### Crystals of two elements: calculated Fermi velocity and density

For 13 crystals of two elements, the Fermi velocity and density given below were calculated with revTPSS using VASP 6.6.1.

| crystal | structure | mean Fermi velocity (×10⁵ m/s) | density (g/cm³) |
|---|---|---|---|
| AlSb | rock salt | 8.952 | 5.362 |
| Li3Pb | Fm-3m | 8.359 | 5.080 |
| WB2 | P6/mmm | 7.390 | 13.035 |
| WP | WC type | 6.958 | 12.462 |
| YGa2 | P6/mmm | 6.508 | 6.238 |
| MnPt | CsCl type | 6.493 | 14.141 |
| NiSi2 | fluorite | 6.357 | 4.914 |
| PtIr | Cmmm | 5.730 | 21.713 |
| ScRu | CsCl type | 5.484 | 7.517 |
| TiAl | P4/mmm | 3.823 | 3.915 |
| NbRu | CsCl type | 3.401 | 10.325 |
| NdO | rock salt | 3.025 | 8.601 |
| TiS | WC type | 2.399 | 4.524 |

In this table, the Fermi velocity and the density show no clear relation. Among these crystals, TiAl has the lowest density, 3.915 g/cm³, while that of PtIr is highest, 21.713 g/cm³.